Below are density of states near the Fermi level, change in volume per atom and distance to the site's neighbours of 12 point defects in crystals that contain platinum. All values were calculated in VASP with rev-vdW-DF2.

| crystal | crystal structure | defect | DOS within 0.4 eV of the Fermi level (states/eV per atom) | change in volume (%) | mean distance to neighbours (Å) |
|---|---|---|---|---|---|
| PtPBr | P3m1 | O-doped, cell of 27 atoms | 0.229 | −3.568 | 2.187 |
| Pt2TeSe3 | P3m1 | 25% Fe | 0.638 | −1.702 | 2.549 |
| Co2NiPt | Pmmm | 25% Zn | 1.224 | −1.449 | 2.585 |
| PtSeS | P3m1 | 8.33% P | 0.206 | −0.987 | 2.409 |
| TiPtTe2Se2 | P-3m1 | Rh-doped, cell of 24 atoms | 0.627 | −0.650 | 2.633 |
| Pt2SnSe6 | P-3m1 | 4.17% Sb | 0.269 | −0.641 | 2.891 |
| PtSnSe4 | P-3m1 | Sb-doped, cell of 24 atoms | 0.271 | 0.029 | 2.802 |
| Pt3TeSe5 | P3m1 | 5% Cl | 0.357 | 0.121 | 2.600 |
| NiPtTe2 | R3m | 14.3% Fe, +1% biaxial strain in the (0001) plane | 0.577 | 0.169 | 2.576 |
| Pt3Se5S | P3m1 | 5% Sb | 0.254 | 0.430 | 2.648 |
| PtTeSe | P-3m1 | 25% Bi | 0.379 | 0.838 | 2.743 |
| NbPt2Se6 | P-3m1 | 25% Bi | 0.445 | 3.841 | 2.866 |

Of all entries, NbPt2Se6 with 25% Bi has the largest change in volume per atom and O-doped PtPBr the smallest change in volume per atom, at 3.841 % and −3.568 %. A larger change in volume per atom tends to go with a larger distance to the site's neighbours, with some exceptions. Compared with Pt2SnSe6 with 4.17% Sb, Pt3Se5S with 5% Sb has the larger change in volume per atom (0.430 % against −0.641 %), yet its distance to the site's neighbours of 2.648 Å is smaller than the 2.891 Å of Pt2SnSe6 with 4.17% Sb. The 9 crystals that contain selenium have a mean change in volume per atom of 0.142 %, the others one of −1.616 %.